# Films that contain niobium and their density of states near the Fermi level and work function

Below are 14 films that contain niobium. The columns give their density of states near the Fermi level and work function. These values come from r2SCAN+SOC calculations in the unnamed code. Before these calculations, the structures had been relaxed with r2SCAN.

```json
[
  {"crystal": "Nb8Au(100)", "crystal structure": "I4/mmm", "film": "14.5 Å", "DOS within 0.2 eV of the Fermi level (states/eV per atom)": 1.1, "work function (eV)": 3.78},
  {"crystal": "NbGe2(11-20)", "crystal structure": "P6_222", "film": "5.8 Å", "DOS within 0.2 eV of the Fermi level (states/eV per atom)": 0.6, "work function (eV)": 4.17},
  {"crystal": "TiNb2N3(010)", "crystal structure": "Cmcm", "film": "7.6 Å", "DOS within 0.2 eV of the Fermi level (states/eV per atom)": 0.4, "work function (eV)": 3.82},
  {"crystal": "NbWSi2C4(11-20)", "crystal structure": "P3m1", "film": "6.3 Å", "DOS within 0.2 eV of the Fermi level (states/eV per atom)": 0.2, "work function (eV)": 4.25},
  {"crystal": "TaNbC2(11-20)", "crystal structure": "R-3m", "film": "4.7 Å", "DOS within 0.2 eV of the Fermi level (states/eV per atom)": 0.5, "work function (eV)": 4.08},
  {"crystal": "TaNb4Mo5(110)", "crystal structure": "P4/mmm", "film": "6.8 Å", "DOS within 0.2 eV of the Fermi level (states/eV per atom)": 1.1, "work function (eV)": 4.63},
  {"crystal": "TiNb2Mo3(110)", "crystal structure": "P4/mmm", "film": "9.0 Å", "DOS within 0.2 eV of the Fermi level (states/eV per atom)": 1.0, "work function (eV)": 4.52},
  {"crystal": "NbSi2(11-20)", "crystal structure": "P6_422", "film": "4.0 Å", "DOS within 0.2 eV of the Fermi level (states/eV per atom)": 0.5, "work function (eV)": 4.35},
  {"crystal": "Nb3S4(0001)", "crystal structure": "P6_3/m", "film": "6.7 Å", "DOS within 0.2 eV of the Fermi level (states/eV per atom)": 0.5, "work function (eV)": 4.47},
  {"crystal": "Nb2Mo3(100)", "crystal structure": "C2/m", "film": "6.5 Å", "DOS within 0.2 eV of the Fermi level (states/eV per atom)": 1.1, "work function (eV)": 4.00},
  {"crystal": "Nb5W2(100)", "crystal structure": "I4/mmm", "film": "6.4 Å", "DOS within 0.2 eV of the Fermi level (states/eV per atom)": 1.1, "work function (eV)": 3.75},
  {"crystal": "Nb8Ru(101)", "crystal structure": "I4/mmm", "film": "12.3 Å", "DOS within 0.2 eV of the Fermi level (states/eV per atom)": 0.9, "work function (eV)": 3.62},
  {"crystal": "MgNbPt2(110)", "crystal structure": "P4/mmm", "film": "10.1 Å", "DOS within 0.2 eV of the Fermi level (states/eV per atom)": 0.6, "work function (eV)": 4.42},
  {"crystal": "Nb4O5(001)", "crystal structure": "P4_2/nmc", "film": "7.2 Å", "DOS within 0.2 eV of the Fermi level (states/eV per atom)": 0.2, "work function (eV)": 4.14}
]
```

TaNb4Mo5(110) has the largest work function in the table, at 4.63 eV. Nb8Ru(101) has the smallest, at 3.62 eV. The density of states near the Fermi level does not follow the work function in any clear way here.